Outward shift of the neighbours, defect formation energy and maximum shift of a host atom of point defects in crystals that contain phosphorus

We ran SevenNet-l3i5+D3(BJ) in SevenNet 0.13.0 on 11 point defects in crystals that contain phosphorus. What came out is the outward shift of the neighbours, defect formation energy and maximum shift of a host atom you see in the table.

```
crystal	crystal structure	defect	mean outward shift of neighbours (Å)	defect formation energy (eV)	max. shift of a host atom (Å)
Al3SbAsP	Cm	P-on-Sb antisite, cell of 36 atoms	-0.223	-1.00	0.24
GaP	zinc blende	P vacancy, cell of 31 atoms	-0.213	1.92	0.21
Ga2In4As3P3	Cm	In-on-P antisite (site 2 of 3), cell of 24 atoms	0.152	1.53	0.20
B6P	R-3m	P vacancy, cell of 27 atoms	0.011	6.34	0.09
Ga6As5P	P3m1	As vacancy (site 3 of 5), cell of 35 atoms	-0.331	2.62	0.41
In5AsP4	Cm	In vacancy (site 4 of 5), cell of 29 atoms	-0.217	2.92	0.23
AlIn3P4	P-43m	Al-on-In antisite, cell of 32 atoms	-0.146	-0.75	0.15
Al4GaAs2P3	R3m	As vacancy (next to 1 Al and 3 Ga), cell of 29 atoms	-0.409	2.76	0.54
PI3	R-3	I vacancy, cell of 31 atoms	-0.489	1.48	0.61
LiPF6	R-3	F vacancy, +3% biaxial strain in the (0001) plane, cell of 31 atoms	0.092	4.07	0.40
GaAlP2	P-4m2	Ga vacancy, cell of 31 atoms	-0.246	3.24	0.25
```

The defect formation energy doesn't tell you much about the outward shift of the neighbours here. They aren't related in any clear way. Average the defect formation energy over the 4 crystals that contain aluminium. You get 1.06 eV. Over the rest, 2.98 eV.

A note on the defects. They are neutral. The energies refer to exchange of atoms with the pure elements.